# Calculated linear thermal expansion coefficient at 300 K and density of states near the Fermi level for crystals of space group I4/mmm

Here we compare linear thermal expansion coefficient at 300 K and density of states near the Fermi level for 8 crystals of space group I4/mmm. The values come from calculations with PBEsol, run in Quantum ESPRESSO.

| crystal | linear thermal expansion at 300 K (×10⁻⁶/K) | DOS within 0.2 eV of the Fermi level (states/eV per atom) |
|---|---|---|
| In | 30.00 | 0.44 |
| BaMg2Si2 | 14.55 | 0.31 |
| YAg2 | 14.30 | 0.41 |
| Hf2Au | 8.46 | 0.37 |
| Ni2Si | 8.38 | 0.41 |
| HfTi2CN2 | 7.53 | 0.37 |
| LaRu2Si2 | 7.04 | 0.43 |
| YCo2B2 | 6.82 | 0.33 |

Linear thermal expansion coefficient at 300 K and density of states near the Fermi level do not follow each other in any clear way in this set. In has the largest linear thermal expansion coefficient at 300 K in the table, at 30.00 ×10⁻⁶/K. YCo2B2 has the smallest linear thermal expansion coefficient at 300 K, at 6.82 ×10⁻⁶/K.